# Calculated entropy at 298 K, longitudinal speed of sound and Grüneisen parameter of crystals that contain chlorine

The table lists the entropy at 298 K, longitudinal speed of sound and Grüneisen parameter of 9 crystals that contain chlorine. All values were calculated with PBEsol in VASP.

| crystal | structure | entropy at 298 K (J/(K·mol of atoms)) | longitudinal speed of sound (km/s) | Grüneisen parameter at 300 K |
|---|---|---|---|---|
| LiCl | rock salt | 29 | 5.563 | 1.9 |
| Sr4H4Br3Cl | I4mm | 29 | 4.029 | 1.6 |
| Ba2CuClO2 | R-3m | 34 | 3.851 | 1.1 |
| PbCl2 | fluorite | 45 | 3.302 | 2.8 |
| CsK3Cl4 | Pm-3m | 46 | 3.451 | 1.8 |
| K4ICl3 | Pm-3m | 47 | 3.393 | 1.9 |
| Ba2SbCl | R-3m | 49 | 2.914 | 1.6 |
| CsCl | CsCl type | 51 | 2.835 | 2.3 |
| Rb2BrCl | P4/mmm | 51 | 2.829 | 1.7 |

Crystals with a higher entropy at 298 K mostly have a lower longitudinal speed of sound. CsK3Cl4 and PbCl2 break the tendency. With 46 J/(K·mol of atoms), the entropy at 298 K of CsK3Cl4 is higher than the 45 J/(K·mol of atoms) of PbCl2. Its longitudinal speed of sound, 3.451 km/s, is higher than the 3.302 km/s of PbCl2. LiCl has the highest longitudinal speed of sound in the table, at 5.563 km/s. Rb2BrCl has the lowest, at 2.829 km/s.